Formation energy and density of states near the Fermi level of crystals of space group Pm

The following table gives the formation energy and density of states near the Fermi level of 8 crystals of space group Pm. The values are results of LDA calculations carried out in Quantum ESPRESSO 7.5. Mean atomic masses were obtained from the formulae rather than computed.

```
crystal	formation energy (eV/atom)	mean atomic mass (u)	DOS within 0.2 eV of the Fermi level (states/eV per atom)
Ni3PdSi4	-0.5826	49.35	0.3
ZrHfTa2Si4	-0.7149	92.99	0.4
Mn3AuIrMo3	0.0331	105.23	1.1
PdPt3Si4	-0.7171	100.50	0.2
Zr5Nb3	0.1570	91.85	1.3
NiCu3Ag2Sn2	0.0077	87.81	0.3
Ta2W3C2N3	-0.8428	97.95	0.2
Mn3Mo3Sn2	0.1788	86.26	0.9
```

The density of states near the Fermi level and the formation energy broadly go together: crystals whose density of states near the Fermi level is higher mostly have a higher formation energy. A departure from this is found for ZrHfTa2Si4 and NiCu3Ag2Sn2. Although the density of states near the Fermi level of ZrHfTa2Si4 is higher (0.4 states/eV per atom versus 0.3 states/eV per atom), its formation energy is lower (−0.7149 eV/atom versus 0.0077 eV/atom). For the 3 crystals that contain silicon, the mean density of states near the Fermi level comes to 0.3 states/eV per atom. The remaining crystals average 0.8 states/eV per atom. Calculations such as these leave open whether all of the crystals can be produced. Some exist only on paper.